# Results for crystals that contain bromine: elastic constant C44, elastic constant C12, elastic constant C11 and formation energy

Using GPAW, the elastic constant C44, elastic constant C12, elastic constant C11 and formation energy of 6 crystals that contain bromine were calculated with PBEsol. The results are tabulated below.

| crystal | C44 (GPa) | C12 (GPa) | C11 (GPa) | formation energy (eV/atom) |
|---|---|---|---|---|
| CuBr (zinc blende) | 18 | 50 | 63.1 | −0.333 |
| MgSn2Br6 (P-31m) | 18 | 26 | 43.8 | −1.095 |
| Tl3IBr2 (P-6m2) | 13 | 16 | 21.3 | −0.816 |
| CsRbSnBr6 (F-43m) | 8 | 9 | 17.8 | −1.403 |
| Cs2SnBr6 (Fm-3m) | 8 | 8 | 16.9 | −1.430 |
| CsBr (rock salt) | 3 | 4 | 30.0 | −1.914 |

Where the formation energy is higher, the elastic constant C12 is usually higher too. An exception is seen for Tl3IBr2 and MgSn2Br6: Tl3IBr2 has the higher formation energy of the two (−0.816 eV/atom against −1.095 eV/atom), yet its elastic constant C12 is lower (16 GPa against 26 GPa).

The formation energy ranges from −1.914 eV/atom for CsBr to −0.333 eV/atom for CuBr. Among the listed crystals, 3 contain caesium. Their mean formation energy is −1.582 eV/atom, compared with −0.748 eV/atom for the rest.